## Point defects in crystals that contain germanium: calculated maximum shift of a host atom and defect formation energy

The table below lists the maximum shift of a host atom and defect formation energy of 16 point defects in crystals that contain germanium, all calculated with PET-OMat-S in UPET.

| crystal | crystal structure | defect | max. shift of a host atom (Å) | defect formation energy (eV) |
|---|---|---|---|---|
| Fe3Ge | Cu3Au type | Ge vacancy, cell of 31 atoms | 0.04 | 1.8 |
| SiGe2 | C2/m | Ge-on-Si antisite (next to 2 Ge and 2 Si), cell of 36 atoms | 0.05 | 0.0 |
| Si3Ge2 | Imm2 | Si-on-Ge antisite (next to 4 Ge), cell of 30 atoms | 0.05 | 0.1 |
| W4Si5Ge3 | Amm2 | W vacancy (next to 1 Ge and 9 Si), cell of 23 atoms | 0.06 | 3.3 |
| NiPdGe | P4/nmm | Ni-on-Pd antisite, cell of 24 atoms | 0.08 | 0.8 |
| MgZnGe2O6 | Pmc2_1 | Mg-on-Zn antisite, cell of 40 atoms | 0.09 | -2.8 |
| YTiGe | P4/nmm | Y vacancy, cell of 23 atoms | 0.09 | 3.1 |
| BaAlGe | P-6m2 | H interstitial, cell of 25 atoms | 0.17 | -0.6 |
| Ni2Pt2Si3Ge | Pm | Pt vacancy (site 2 of 2), cell of 31 atoms | 0.20 | 1.9 |
| Si3Ge3N8 | P31c | Si vacancy, cell of 27 atoms | 0.28 | 11.4 |
| Ge2Sb2Te5 | Cm | Ge interstitial, cell of 37 atoms | 0.29 | -0.1 |
| Si2GeC | P6_3mc | Si-on-C antisite, cell of 32 atoms | 0.36 | -0.1 |
| Si11Ge | Cm | Si vacancy (site 11 of 11), cell of 35 atoms | 0.37 | 3.6 |
| Si5GeSn2 | Cmm2 | Ge vacancy, cell of 31 atoms | 0.54 | 2.1 |
| Si3Ge3SnC | Pmm2 | C vacancy, cell of 31 atoms | 0.75 | -0.1 |
| Si3Ge | R-3 | Ge vacancy, cell of 31 atoms | 1.18 | 1.8 |

The defect formation energy is highest for the Si vacancy in Si3Ge3N8 (11.4 eV) and lowest for the Mg-on-Zn antisite in MgZnGe2O6 (-2.8 eV). In this table, the maximum shift of a host atom and the defect formation energy show no clear relation to each other.

Defect energies are for neutral defects, with atoms exchanged with the pure elements.